**Table of density and volume per atom for elemental crystals**

The following entries cover 12 elemental crystals. Their density and volume per atom are calculated values, obtained with PBE+D4 in the unnamed plane-wave code.

| crystal | density (g/cm³) | volume per atom (Å³) |
|---|---|---|
| In (hcp) | 7.30 | 26.1 |
| Ga (P2_1/m) | 6.49 | 17.9 |
| C (diamond) | 3.54 | 5.6 |
| Bi (R-3m) | 10.08 | 34.4 |
| Re (hcp) | 21.08 | 14.7 |
| Os (hcp) | 22.52 | 14.0 |
| Sn (bcc) | 7.51 | 26.2 |
| Ti (P6/mmm) | 4.71 | 16.9 |
| In (I4/mmm) | 7.32 | 26.1 |
| Mg (fcc) | 1.77 | 22.8 |
| Ir (C2/m) | 22.48 | 14.2 |
| Ti (hcp) | 4.65 | 17.1 |

- No crystal in the table exceeds the volume per atom of Bi, which is 34.4 Å³, and none falls below that of C, which is 5.6 Å³.
- Sorting the crystals by volume per atom leaves the density without any clear pattern.
- Density is the mean atomic mass divided by the volume per atom. With mass in u and volume in Å³, multiplying the quotient by 1.6605 gives the density in g/cm³.